So far I have finished 17 crystals of space group Pm that contain nitrogen. The table shows their mean nearest-neighbour distance and lattice parameter b, all calculated with PBE in VASP.

| crystal | mean nearest-neighbour distance (Å) | b (Å) |
|---|---|---|
| AlIn5Sb3N3 | 2.292 | 3.365 |
| Ta2Nb4C3N3 | 2.241 | 3.012 |
| Sn3P2N2 | 2.230 | 3.629 |
| Sc6AlInN8 | 2.215 | 3.186 |
| Hf2Ti2CN | 2.161 | 3.206 |
| Ta2NbCN2 | 2.100 | 2.935 |
| AlGa3In4SbN7 | 2.063 | 3.466 |
| AlGa3In4AsN7 | 2.049 | 3.457 |
| AlIn2AsN4 | 1.962 | 3.328 |
| Hf2GeN4 | 1.954 | 3.392 |
| Al2InN3 | 1.945 | 3.252 |
| HfSiGeSn3N8 | 1.912 | 3.296 |
| Na2H2IN | 1.890 | 3.320 |
| V3In3N8 | 1.881 | 3.339 |
| HfGe5N8 | 1.866 | 3.165 |
| Si2GeSn3N8 | 1.844 | 3.202 |
| Al3As3N8 | 1.827 | 3.085 |

Of the crystals in the table, AlIn5Sb3N3 has the largest mean nearest-neighbour distance (2.292 Å) and Al3As3N8 the smallest mean nearest-neighbour distance (1.827 Å). The values of lattice parameter b do not follow the mean nearest-neighbour distance in any obvious way. Ta2Nb4C3N3 and Sn3P2N2 have nearly the same mean nearest-neighbour distance (2.241 Å and 2.230 Å), yet their lattice parameter b differs clearly, at 3.012 Å against 3.629 Å.